### Table of shear modulus and density for crystals that contain aluminium

This table gives shear modulus and density for 7 crystals that contain aluminium. They were computed in the unnamed plane-wave code at the PBE+D3(BJ) level.

| crystal | structure | shear modulus (GPa) | density (g/cm³) |
|---|---|---|---|
| AlBPN | P-6m2 | 50 | 2.440 |
| Al4B4AsP3N4 | P-6m2 | 49 | 2.726 |
| Al2SeS | P-3m1 | 20 | 2.983 |
| AlGaTeSe | P3m1 | 18 | 4.612 |
| Al3GaTeSe3 | Cm | 17 | 4.118 |
| AlGa2Tl3TeSe5 | Cm | 15 | 6.353 |
| Al3Tl3TeSe5 | Cm | 14 | 5.924 |

Crystals with a higher shear modulus mostly have a lower density. AlGaTeSe and Al3GaTeSe3 go against this tendency. The shear modulus of AlGaTeSe is higher (18 GPa against 17 GPa), yet its density is higher: 4.612 g/cm³ against 4.118 g/cm³. The shear modulus is highest for AlBPN (50 GPa) and lowest for Al3Tl3TeSe5 (14 GPa). The 4 crystals that contain tellurium have a mean shear modulus of 16 GPa, the others one of 40 GPa.